### Crystals of space group R-3 that contain sulfur: calculated bulk modulus, lattice parameter a, Young's modulus and elastic constant C13

Here we give the bulk modulus, lattice parameter a, Young's modulus and elastic constant C13 for 8 crystals of space group R-3 that contain sulfur. These are calculated values, obtained with SevenNet-l3i5 in SevenNet 0.13.0.

| crystal | bulk modulus (GPa) | a (Å) | Young's modulus (GPa) | C13 (GPa) |
|---|---|---|---|---|
| Li2NbBiS6 | 21.70 | 6.3098 | 31.2 | 17.88 |
| LiNbS3 | 35.70 | 6.2599 | 40.1 | 20.84 |
| Li2NbSbS6 | 34.13 | 6.3003 | 43.5 | 26.43 |
| Al3GaS6 | 70.28 | 6.0751 | 88.2 | 31.73 |
| Li2TaNbS6 | 55.90 | 6.2356 | 77.8 | 44.23 |
| Li2NbVS6 | 57.45 | 6.1272 | 77.5 | 48.64 |
| AlGaS3 | 90.05 | 6.1373 | 74.8 | 50.01 |
| Mg6TeSO12 | 138.19 | 8.4949 | 167.9 | 84.80 |

On the whole, the higher the elastic constant C13, the higher the bulk modulus. The rule does not hold for every pair. Although Li2NbSbS6 has the higher elastic constant C13 (26.43 GPa, compared with 20.84 GPa for LiNbS3), its bulk modulus of 34.13 GPa is lower than the 35.70 GPa of LiNbS3.

For the other crystals the mean elastic constant C13 is 55.51 GPa, whereas the 5 crystals that contain niobium average 31.60 GPa. The elastic constant C13 ranges from 17.88 GPa for Li2NbBiS6 to 84.80 GPa for Mg6TeSO12.